Data set of sheets that contain indium with band gap, electron affinity and ionisation energy

In this table, 8 sheets that contain indium appear with their band gap, electron affinity and ionisation energy. None of the numbers were measured. All were calculated with PBEsol+D3 in GPAW 26.7.0. For the crystal structures, a prior relaxation with PBE+D3(BJ) was used.

```
crystal          form  band gap (eV)  electron affinity (eV)  ionisation energy (eV)
InTe         2 layers           0.95                    3.92                    4.87
In2PBr   single layer           0.25                    5.06                    5.31
GaInSe2      4 layers           0.61                    4.85                    5.46
InSe     single layer           1.69                    3.78                    5.47
InBiSe3      2 layers           0.50                    5.14                    5.64
In2SeS       2 layers           1.07                    4.91                    5.98
InBr3        2 layers           2.63                    4.58                    7.22
InClO        2 layers           2.48                    5.20                    7.68
```

Of all entries, InClO has the highest ionisation energy (7.68 eV) and InTe the lowest (4.87 eV). As a tendency, ionisation energy and band gap rise together. Entries with a higher ionisation energy generally show a larger band gap. For InBiSe3 and InTe the tendency is reversed: ionisation energy 5.64 eV against 4.87 eV, band gap 0.50 eV against 0.95 eV, so InBiSe3 has the higher ionisation energy but the smaller band gap. GaInSe2 and InSe have nearly the same ionisation energy (5.46 eV and 5.47 eV) but clearly different band gap: 0.61 eV against 1.69 eV.